Results for films that contain ruthenium, work function, mean nearest-neighbour distance, surface energy and density of states near the Fermi level

Here are work function, mean nearest-neighbour distance, surface energy and density of states near the Fermi level for 9 films that contain ruthenium. Every value was calculated with PBE, using VASP 6.6.1.

```
crystal	crystal structure	film	work function (eV)	mean nearest-neighbour distance (Å)	surface energy (J/m²)	DOS within 0.2 eV of the Fermi level (states/eV per atom)
IrRu(001)	Pmmn	19.0 Å	4.8	2.659	3.50	1.2
TiAlAgRu(110)	F-43m	6.6 Å	4.4	2.628	1.51	0.8
NbAlRu2(110)	P4/mmm	8.8 Å	4.5	2.606	2.21	0.6
RuMo(11-20)	R-3m	8.3 Å	4.2	2.594	2.46	1.1
AgIrRu2(110)	Pmmm	4.5 Å	5.0	2.577	1.70	1.3
Al2CoPtRu2(110)	P4mm	6.2 Å	4.8	2.499	1.91	1.0
PdRuSi4(11-20)	R-3m	6.0 Å	4.6	2.418	1.15	0.5
Ni2RuSi6(110)	Immm	6.3 Å	5.0	2.340	1.11	0.3
CoNiRuSi6(100)	Imm2	3.8 Å	4.7	2.317	1.38	0.5
```

Mostly, the crystals with a higher density of states near the Fermi level also show a higher surface energy. Compare AgIrRu2(110) with NbAlRu2(110): AgIrRu2(110) has the higher density of states near the Fermi level, 1.3 states/eV per atom against 0.6 states/eV per atom, while its surface energy of 1.70 J/m² is lower than the 2.21 J/m² of NbAlRu2(110). If you take the 3 crystals that contain silicon, their density of states near the Fermi level averages 0.4 states/eV per atom, while the rest come to 1.0 states/eV per atom. The highest density of states near the Fermi level in the table belongs to AgIrRu2(110) at 1.3 states/eV per atom, and the lowest to Ni2RuSi6(110) at 0.3 states/eV per atom.